Calculations with r2SCAN in the unnamed code gave the maximum zone-centre phonon frequency without LO shift and band gap listed here for 8 crystals that contain aluminium.

```json
[
  {"crystal": "AlNiAg2 (F-43m)", "max. phonon at Γ, no LO shift (cm⁻¹)": 231, "band gap (eV)": 0.0},
  {"crystal": "TiTaAl6 (P4/mmm)", "max. phonon at Γ, no LO shift (cm⁻¹)": 364, "band gap (eV)": 0.0},
  {"crystal": "Al3InN4 (Pmm2)", "max. phonon at Γ, no LO shift (cm⁻¹)": 755, "band gap (eV)": 2.4},
  {"crystal": "YAl2N3 (P3m1)", "max. phonon at Γ, no LO shift (cm⁻¹)": 795, "band gap (eV)": 2.7},
  {"crystal": "Al2Ga3P5 (Imm2)", "max. phonon at Γ, no LO shift (cm⁻¹)": 451, "band gap (eV)": 1.9},
  {"crystal": "Al3InAs4 (Pmm2)", "max. phonon at Γ, no LO shift (cm⁻¹)": 378, "band gap (eV)": 1.7},
  {"crystal": "GaAl3N4 (Pm)", "max. phonon at Γ, no LO shift (cm⁻¹)": 749, "band gap (eV)": 4.1},
  {"crystal": "NbAl2Ir (P4/mmm)", "max. phonon at Γ, no LO shift (cm⁻¹)": 374, "band gap (eV)": 0.0}
]
```

Of all entries, the maximum zone-centre phonon frequency without LO shift was highest for YAl2N3 (795 cm⁻¹) and lowest for AlNiAg2 (231 cm⁻¹). On the whole, the band gap rose with the maximum zone-centre phonon frequency without LO shift, though not in every case.

A counterexample was Al3InN4 compared with GaAl3N4. Its maximum zone-centre phonon frequency without LO shift of 755 cm⁻¹ exceeded the 749 cm⁻¹ of GaAl3N4, but its band gap of 2.4 eV was smaller than the 4.1 eV of GaAl3N4. The maximum zone-centre phonon frequency without LO shift of Al3InN4 (755 cm⁻¹) was close to that of GaAl3N4 (749 cm⁻¹), yet their band gap differed clearly, 2.4 eV against 4.1 eV. Averaged over the 3 crystals that contain nitrogen, the maximum zone-centre phonon frequency without LO shift was 766 cm⁻¹, compared with 360 cm⁻¹ for the others.